Here we give the band gaps for 10 crystals that contain hafnium. These are calculated values, obtained with r2SCAN in GPAW. The mean atomic mass column needs no calculation, since it is fixed by the formula of each crystal.

```json
[
  {"crystal": "HfTi3O8", "structure": "Immm", "band gap (eV)": 2.38, "mean atomic mass (u)": 37.5},
  {"crystal": "ZrHf7Si8", "structure": "Pmmm", "band gap (eV)": 0.00, "mean atomic mass (u)": 97.8},
  {"crystal": "HfSiO4", "structure": "P-6m2", "band gap (eV)": 5.36, "mean atomic mass (u)": 45.1},
  {"crystal": "Zr2HfGeO8", "structure": "Amm2", "band gap (eV)": 3.14, "mean atomic mass (u)": 46.8},
  {"crystal": "HfTiSi2O8", "structure": "Pmmm", "band gap (eV)": 1.97, "mean atomic mass (u)": 34.2},
  {"crystal": "Ce2HfO6", "structure": "P-3m1", "band gap (eV)": 1.89, "mean atomic mass (u)": 61.6},
  {"crystal": "KHf2BiO6", "structure": "P4/mmm", "band gap (eV)": 2.67, "mean atomic mass (u)": 70.1},
  {"crystal": "HfCd4SnO8", "structure": "P2/m", "band gap (eV)": 1.53, "mean atomic mass (u)": 62.5},
  {"crystal": "La2HfPbO6", "structure": "P4/mmm", "band gap (eV)": 0.00, "mean atomic mass (u)": 76.0},
  {"crystal": "ZrHfN2", "structure": "P3m1", "band gap (eV)": 0.00, "mean atomic mass (u)": 74.4}
]
```

Sorting the table by band gap shows the mean atomic mass mostly decreasing as the band gap increases. The rule does not hold for every pair. Although Zr2HfGeO8 has the larger band gap (3.14 eV, compared with 1.97 eV for HfTiSi2O8), its mean atomic mass of 46.8 u is higher than the 34.2 u of HfTiSi2O8.

Some of the crystals considered here exist only on paper, and calculations like these do not show which of them can be made.